# Calculated volume per atom, minimum direct gap and density for crystals that contain hydrogen

Below are the volume per atom, minimum direct gap and density of 8 crystals that contain hydrogen, each calculated with PBE+D3 using SIESTA.

```
crystal    structure  volume per atom (Å³)  minimum direct gap (eV)  density (g/cm³)
H4BrN          P-43m                  10.4                      4.4             2.59
RbNaHI          P4mm                  33.8                      3.7             2.90
LiH2N       P4_2/ncm                   6.9                      3.6             1.37
LiH2N           Fddd                   7.6                      3.4             1.26
LiH2N           Pccn                   7.2                      3.1             1.33
K2SrH2Br2     P4/mmm                  31.8                      3.0             2.44
Li4HN         I4_1/a                   9.4                      2.2             1.26
Li4PH         I4_1/a                  13.6                      1.5             1.21
```

On the whole, the minimum direct gap follows the density: a higher density mostly comes with a larger minimum direct gap. I note an exception in K2SrH2Br2 and LiH2N (Fddd). The density is 2.44 g/cm³ for K2SrH2Br2 and 1.26 g/cm³ for LiH2N (Fddd), and the minimum direct gap is 3.0 eV and 3.4 eV, so the minimum direct gap of K2SrH2Br2 is smaller. The largest minimum direct gap in the table belongs to H4BrN, at 4.4 eV, and the smallest to Li4PH, at 1.5 eV.